### A data brief on crystals of space group P-4m2 that contain ruthenium: volume per atom, minimum optical phonon frequency and formation energy

The table below gives the volume per atom, minimum optical phonon frequency and formation energy of 7 crystals of space group P-4m2 that contain ruthenium, calculated with MACE-MPA-0 in MACE.

```
crystal,volume per atom (Å³),min. optical phonon at Γ (cm⁻¹),formation energy (eV/atom)
TiCo3Ru3Mo,13.147,119.56,-0.10
NiPd2RuGe2,14.765,73.08,-0.34
Al2Ni2CuRu,15.419,-60.88,-0.01
Mn3In2Ru3C2,13.347,72.09,0.01
Sc2Ni3Ru3C2,12.613,-41.02,-0.30
Al2CuPtRu2,16.814,-104.82,0.17
TiNb3Ru8,15.502,-72.70,-0.06
```

The volume per atom ranges from 12.613 Å³ for Sc2Ni3Ru3C2 to 16.814 Å³ for Al2CuPtRu2. Crystals with a larger volume per atom tend to have a lower minimum optical phonon frequency. One exception is NiPd2RuGe2. Its volume per atom of 14.765 Å³ is larger than the 12.613 Å³ of Sc2Ni3Ru3C2, but its minimum optical phonon frequency, 73.08 cm⁻¹, is higher than that of Sc2Ni3Ru3C2, -41.02 cm⁻¹.

In this table, a negative phonon frequency stands for an imaginary frequency. It means that the structure is not stable in this form.